# Effective hole mass and band gap computed for crystals of four elements

The table lists the effective hole mass and band gap of 7 crystals of four elements, as calculated with r2SCAN in the unnamed code. All structures had been relaxed with PBE+D3(BJ) before the values were calculated.

```
crystal     structure  hole mass (mₑ)  band gap (eV)
ZnHgH3F          Amm2             0.5           1.84
CdHgH3F          Amm2             0.5           1.59
W3MoS6O2           Cm             0.7           0.93
W3MoS2O6           Cm             0.6           0.93
W3MoS4O4           Cm             0.5           0.85
YPbPI2          P-6m2             1.0           0.78
TiSn2Se3S3       P3m1             0.2           0.46
```

The band gap and the effective hole mass do not appear to be related in any clear way here.